# Maximum zone-centre phonon frequency without LO shift and elastic constant C13 of crystals of three elements from calculation

The table lists the maximum zone-centre phonon frequency without LO shift and elastic constant C13 of 12 crystals of three elements, calculated with Stillinger-Weber in LAMMPS.

```
crystal    structure  max. phonon at Γ, no LO shift (cm⁻¹)  C13 (GPa)
Cd3Hg5S8        P3m1                                 374.8      42.39
Hg3SeS2         P31m                                 343.3      44.31
Hg5SeS4        I-4m2                                 346.5      53.13
HgCdTe2        P-4m2                                 193.6      33.76
Zn2TeSe        P-4m2                                 313.6      57.49
Cd4HgSe5       I-4m2                                 257.0      37.91
Zn6Se5S         P3m1                                 437.7      47.64
HgZnTe2        P-4m2                                 260.1      37.06
Zn3Hg2Te5      I-4m2                                 272.5      37.79
Cd4HgSe5         I-4                                 253.9      37.94
Hg5Se4S        I-4m2                                 335.9      44.63
Zn2HgS3       P6_3mc                                 456.3      64.36
```

The maximum zone-centre phonon frequency without LO shift mostly increases together with the elastic constant C13. The trend does not hold for Zn2TeSe and Cd3Hg5S8. Although the elastic constant C13 of Zn2TeSe is higher (57.49 GPa compared with 42.39 GPa), its maximum zone-centre phonon frequency without LO shift is lower, at 313.6 cm⁻¹ against 374.8 cm⁻¹. Separating the 6 crystals that contain sulfur from the rest gives a mean maximum zone-centre phonon frequency without LO shift of 382.4 cm⁻¹ for this group and 258.4 cm⁻¹ for the remainder.